The band gap and transverse speed of sound of 8 crystals of four elements were computed with r2SCAN in the unnamed code. The table collects the results. Calculations of this kind do not establish that all these crystals can be made. Some of them exist only on paper.

| crystal | structure | band gap (eV) | transverse speed of sound (km/s) |
|---|---|---|---|
| VW2MoC4 | Pmm2 | 0.0 | 4.4 |
| AlGaIn2O6 | R3 | 2.8 | 3.8 |
| Al4NiIr2Ru | Pmmm | 0.0 | 3.5 |
| TiMnCo4Sn2 | P4/nmm | 0.0 | 3.2 |
| Lu2VAsO8 | I-4m2 | 3.8 | 3.1 |
| Sr3Cu2PbO6 | P-1 | 0.0 | 2.8 |
| NaH3SeO5 | Cc | 4.6 | 2.2 |
| LiIn2BiS2 | I-4m2 | 0.0 | 1.7 |

No clear relation between the transverse speed of sound and the band gap is apparent in these data.